Table of gap between filled and empty levels and maximum atomic spin moment for chlorine-doped crystals

The table lists 11 chlorine-doped crystals with their gap between filled and empty levels and maximum atomic spin moment. Every value comes from my HSE06 calculations in VASP 6.6.1. The structures themselves come from an earlier relaxation with r2SCAN.

| crystal | crystal structure | defect | gap between filled and empty levels (eV) | max. spin moment of an atom (μB) |
|---|---|---|---|---|
| GeNi2O4 | spinel | Cl-doped, cell of 56 atoms | 1.03 | 1.7 |
| Cu2SiS3 | Cmc2_1 | Cl-doped, cell of 36 atoms | 1.02 | 0.2 |
| ZnCu2GeS4 | Pmn2_1 | Cl-doped, cell of 32 atoms | 0.96 | 0.2 |
| CaCrF4 | I4/mcm | Cl-doped, cell of 24 atoms | 4.15 | 3.7 |
| BN | wurtzite | Cl-doped, cell of 72 atoms | 0.27 | 0.2 |
| Si | diamond | Cl-doped, cell of 32 atoms | 0.00 | 0.1 |
| LuScAl2O6 | P-3m1 | Cl-doped, cell of 30 atoms | 0.00 | 0.2 |
| RuS2 | Pa-3 | Cl-doped, cell of 24 atoms | 0.36 | 0.4 |
| FeF3 | R-3c | Cl-doped, cell of 32 atoms | 3.26 | 4.4 |
| BiSbO4 | Cmmm | Cl-doped, cell of 24 atoms | 0.89 | 0.3 |
| Cu2ZnSnS4 | Pmn2_1 | Cl-doped, cell of 32 atoms | 0.63 | 0.2 |

As far as I can see, maximum atomic spin moment and gap between filled and empty levels tend to rise together here. Compare Cl-doped RuS2 with Cl-doped Cu2SiS3. The maximum atomic spin moment of Cl-doped RuS2 is 0.4 μB, that of Cl-doped Cu2SiS3 0.2 μB, but the gap between filled and empty levels of Cl-doped RuS2, 0.36 eV, is smaller than that of Cl-doped Cu2SiS3, 1.02 eV. Cl-doped FeF3 comes out on top in maximum atomic spin moment at 4.4 μB, while Cl-doped Si sits at the bottom with 0.1 μB.